For this part of the work we calculated the net spin moment per atom and band gap on the k-point mesh of 7 crystals of four elements, using r2SCAN as implemented in VASP 6.6.1, and the results are collected in the table below. The geometries entering these calculations come from an earlier relaxation with PBE+U. A gap below 0.1 eV counts as zero. The column for mean atomic mass is derived from the formulas alone and required no calculation.

\begin{tabular}{lrrrr}
\hline
crystal & structure & net moment per atom (μB) & mean atomic mass (u) & gap on the k-point mesh (eV) \\
\hline
RbCrS2O6 & P6\_3mc & 0.30 & 29.8 & 2.34 \\
Mg2V2CrO8 & Cmce & 0.31 & 25.4 & 0.17 \\
K2NaCr3F12 & R-3m & 0.17 & 27.0 & 2.18 \\
RbZnCoF6 & Imma & 0.00 & 36.0 & 0.99 \\
RbVAgF6 & Imma & 0.11 & 39.8 & 0.00 \\
NaNiHgF6 & P-31c & 0.00 & 44.0 & 0.73 \\
Ba4Co6SeO16 & Fmm2 & 0.00 & 45.8 & 0.45 \\
\hline
\end{tabular}

The table suggests that a larger net spin moment per atom goes, more often than not, with a lower mean atomic mass. This tendency does not hold everywhere. RbCrS2O6 has a larger net spin moment per atom than K2NaCr3F12 (0.30 μB against 0.17 μB), yet its mean atomic mass of 29.8 u is higher than the 27.0 u of K2NaCr3F12. On average, the net spin moment per atom is 0.26 μB among the 3 crystals that contain chromium, compared with 0.03 μB among the rest of the table.